We have now calculated the formation energy, Young's modulus and density for 9 crystals of space group Cm, using SevenNet-0+D3(BJ) in SevenNet 0.13.0, and the results are collected in the table. We did not calculate the mean atomic mass. It is simply worked out from the formula.

\begin{tabular}{lrrrr}
\hline
crystal & formation energy (eV/atom) & Young's modulus (GPa) & density (g/cm³) & mean atomic mass (u) \\
\hline
Y3Al2In3N8 & -0.89 & 173.3 & 6.54 & 48.57 \\
Sc2SiGeO7 & -2.95 & 149.0 & 3.77 & 27.51 \\
Y2SiGeO7 & -3.01 & 127.4 & 4.28 & 35.50 \\
La2SiGeO7 & -2.98 & 82.0 & 4.84 & 44.59 \\
AlGaS3 & -0.93 & 80.8 & 3.41 & 38.58 \\
AlIn2AsN2 & -0.16 & 64.3 & 5.66 & 59.93 \\
Al2Ga2SbAs3 & -0.31 & 62.9 & 4.65 & 67.49 \\
Sb4Te2Se3S & -0.26 & 29.4 & 6.04 & 101.12 \\
HgCdTe2 & -0.23 & 22.6 & 6.73 & 142.05 \\
\hline
\end{tabular}

As a rough rule here, the higher the mean atomic mass, the lower the Young's modulus. A case that breaks the pattern is Y3Al2In3N8 next to Y2SiGeO7. Its mean atomic mass is higher, 48.57 u compared with 35.50 u, and still its Young's modulus is higher, 173.3 GPa compared with 127.4 GPa.

Keep in mind that these results say nothing about whether every crystal here can actually be made. Some exist only on paper.